# Crystals that contain sulfur: elastic constant C44, band gap and longitudinal speed of sound from calculation

The table below lists the elastic constant C44, band gap and longitudinal speed of sound of 12 crystals that contain sulfur, all calculated with PBEsol in the unnamed plane-wave code.

```
crystal,structure,C44 (GPa),band gap (eV),longitudinal speed of sound (km/s)
Zn3Te2S,P3m1,22.5,0.4,4.1
Hg3TeS2,P3m1,11.2,0.0,3.0
NaAlS2,I-42d,22.2,3.5,4.9
MgCu3Se2S2,P3m1,11.2,0.0,4.5
Sm2TeS2,P-3m1,26.5,0.0,3.6
ZnCd5SeS5,P31m,16.3,1.0,4.2
HfSiS,P4/nmm,97.0,0.0,5.8
SnTeS,F-43m,6.9,0.0,2.9
ZnBe3SeS3,R3m,44.1,1.4,6.6
AgGaS2,I-42d,27.0,0.9,4.6
Cd6Se5S,P3m1,13.1,0.6,3.6
LiMg2InS4,I-42m,26.4,2.7,5.0
```

Crystals with a higher elastic constant C44 tend to have a higher longitudinal speed of sound as well. Compared with MgCu3Se2S2, Sm2TeS2 has a higher elastic constant C44 (26.5 GPa vs. 11.2 GPa) and still a lower longitudinal speed of sound (3.6 km/s vs. 4.5 km/s), contrary to the trend. The 4 crystals that contain tellurium have a mean longitudinal speed of sound of 3.4 km/s, compared with 4.9 km/s for the rest. With 6.6 km/s, ZnBe3SeS3 shows the highest longitudinal speed of sound in the table, while the lowest longitudinal speed of sound, 2.9 km/s, belongs to SnTeS.

As is usual for PBEsol, the calculated band gaps tend to be smaller than measured ones.